This entry gives the calculated electron affinity, band gap and ionisation energy for 7 films with (001) faces, obtained with PBEsol in VASP 6.6.1. Before these calculations, a relaxation with r2SCAN fixed the crystal structures.

<table>
<tr><th>crystal</th><th>crystal structure</th><th>film</th><th>electron affinity (eV)</th><th>band gap (eV)</th><th>ionisation energy (eV)</th></tr>
<tr><td>HfSe2(001)</td><td>P2_1/c</td><td>6.6 Å</td><td>4.8</td><td>1.41</td><td>6.16</td></tr>
<tr><td>InAs(001)</td><td>Pa-3</td><td>11.3 Å</td><td>4.4</td><td>0.35</td><td>4.79</td></tr>
<tr><td>SiGeO4(001)</td><td>P2/c</td><td>9.3 Å</td><td>4.0</td><td>3.41</td><td>7.38</td></tr>
<tr><td>Ag4WO4(001)</td><td>I4/mmm</td><td>9.7 Å</td><td>3.9</td><td>1.40</td><td>5.32</td></tr>
<tr><td>BiS2(001)</td><td>C2/m</td><td>22.0 Å</td><td>3.9</td><td>1.11</td><td>5.02</td></tr>
<tr><td>NaBF4(001)</td><td>Cmcm</td><td>3.5 Å</td><td>1.5</td><td>7.56</td><td>9.08</td></tr>
<tr><td>RbF(001)</td><td>rock salt</td><td>11.5 Å</td><td>0.7</td><td>4.99</td><td>5.73</td></tr>
</table>

A larger band gap generally goes along with a higher ionisation energy in this table, although the trend is not strict. One exception involves RbF(001) and HfSe2(001). The band gap of RbF(001) (4.99 eV) exceeds that of HfSe2(001) (1.41 eV), while its ionisation energy (5.73 eV) is lower than that of HfSe2(001) (6.16 eV). At 9.08 eV, the ionisation energy of NaBF4(001) is the highest in the table. The lowest ionisation energy belongs to InAs(001), with 4.79 eV.